The table lists the density of states near the Fermi level and maximum atomic spin moment of 9 point defects in crystals that contain platinum, as calculated with PBE in SIESTA.

| crystal | crystal structure | defect | DOS within 0.4 eV of the Fermi level (states/eV per atom) | max. spin moment of an atom (μB) |
|---|---|---|---|---|
| FeHgPt2 | P4/mmm | Hg vacancy, cell of 31 atoms | 0.64 | 3.2 |
| FeNiPt2 | P4/mmm | 25% Cu | 0.82 | 3.2 |
| Co2Ni9Pt | P4/mmm | 11.1% Cu | 1.42 | 1.8 |
| Fe3Ni3Pt2 | P-4m2 | 16.7% Ga | 0.86 | 2.9 |
| Fe3Ni4Pd2Pt3 | Pmm2 | 12.5% Mn | 0.93 | 3.6 |
| Fe3Co5Pt2 | P4/mmm | 16.7% Ga | 0.85 | 2.8 |
| FeCo6Pt7 | P4/mmm | 14.3% Pb | 1.23 | 3.1 |
| PtRu11 | Pmm2 | 4.55% Fe | 0.95 | 2.4 |
| Ni7Pt | C2/m | 14.3% Pd | 1.49 | 0.8 |

- On the whole, a larger maximum atomic spin moment goes together with a lower density of states near the Fermi level in this table.
- One exception concerns Fe3Ni4Pd2Pt3 with 12.5% Mn and Fe3Co5Pt2 with 16.7% Ga. The maximum atomic spin moment is larger for Fe3Ni4Pd2Pt3 with 12.5% Mn (3.6 μB) than for Fe3Co5Pt2 with 16.7% Ga (2.8 μB), while the density of states near the Fermi level of Fe3Ni4Pd2Pt3 with 12.5% Mn, at 0.93 states/eV per atom, is higher than that of Fe3Co5Pt2 with 16.7% Ga, at 0.85 states/eV per atom.
- The mean density of states near the Fermi level is 0.89 states/eV per atom for the 6 crystals that contain iron and 1.29 states/eV per atom for the others.